## Calculated distance to the site's neighbours and change in volume per atom for arsenic-doped crystals

Calculated values of distance to the site's neighbours and change in volume per atom for 11 arsenic-doped crystals follow. Method: MACE-MPA-0, program: MACE.

```
crystal     crystal structure                                                                defect  mean distance to neighbours (Å)  change in volume (%)
FeSi                    P2_13                                            As-doped, cell of 32 atoms                           2.5692                   0.7
LaAlO3                   R-3c                                            As-doped, cell of 40 atoms                           2.2534                   5.2
MgCu2SiS4              Pmn2_1                                            As-doped, cell of 32 atoms                           2.3913                   1.1
AlP                 NiAs type  As-doped, −0.5% biaxial strain in the (0001) plane, cell of 72 atoms                           2.5979                   0.2
Si3Sn                     R3m    As-doped, +3% biaxial strain in the (0001) plane, cell of 28 atoms                           2.6354                   0.0
CoSi                       R3   As-doped, +1.6% biaxial strain in the (111) plane, cell of 32 atoms                           2.5842                   0.6
Sc4C3                   I-43d                                            As-doped, cell of 28 atoms                           2.5311                   3.6
Cd5HgTe3S3               P3m1                                            As-doped, cell of 36 atoms                           2.6040                  −1.1
InSb                 wurtzite                                            As-doped, cell of 36 atoms                           2.7231                  −1.1
CeOs4P12                 Im-3                                            As-doped, cell of 34 atoms                           2.4213                   0.8
Li3P                 P6_3/mmc    As-doped, +2% biaxial strain in the (0001) plane, cell of 72 atoms                           2.6963                   0.2
```

The change in volume per atom and the distance to the site's neighbours tend to move in opposite directions across the table. Counterexample: As-doped Li3P, change in volume per atom 0.2 %, distance to the site's neighbours 2.6963 Å, against As-doped Cd5HgTe3S3, change in volume per atom −1.1 %, distance to the site's neighbours 2.6040 Å. The change in volume per atom is larger for As-doped Li3P, the distance to the site's neighbours larger.